Crystals that contain silicon: Debye temperature and density

For 10 crystals that contain silicon, we calculated the Debye temperature and density. The calculations used optB88-vdW and were carried out in SIESTA 5.4.2. No calculation was needed for the mean atomic mass. The chemical formula fixes it.

```
crystal	mean atomic mass (u)	elastic Debye temperature (K)	density (g/cm³)
Si2CO6 (C2)	18.24	674.40	2.984
SiO2 (P4_2/mnm)	20.03	1121.41	4.100
Mg2Si (antifluorite)	25.56	582.01	1.954
Mg4SiSnO8 (F-43m)	26.57	663.52	4.083
ZnSiN2 (R-3m)	30.37	727.20	5.662
Mg4SiPbO8 (F-43m)	32.89	549.67	4.877
CoSi2 (fluorite)	38.37	505.94	4.864
NiSi (Pmmn)	43.39	437.69	6.019
SiGe2Sn (P-4m2)	73.01	315.42	4.611
PtSi (P4/nmm)	111.58	317.44	12.165
```

The Debye temperature is highest for SiO2 (1121.41 K) and lowest for SiGe2Sn (315.42 K). The Debye temperature and the mean atomic mass mostly pull in opposite directions. A higher Debye temperature usually comes with a lower mean atomic mass. ZnSiN2 and Mg2Si go against this tendency. ZnSiN2 has the higher Debye temperature, 727.20 K against 582.01 K. Yet its mean atomic mass is higher, 30.37 u against 25.56 u.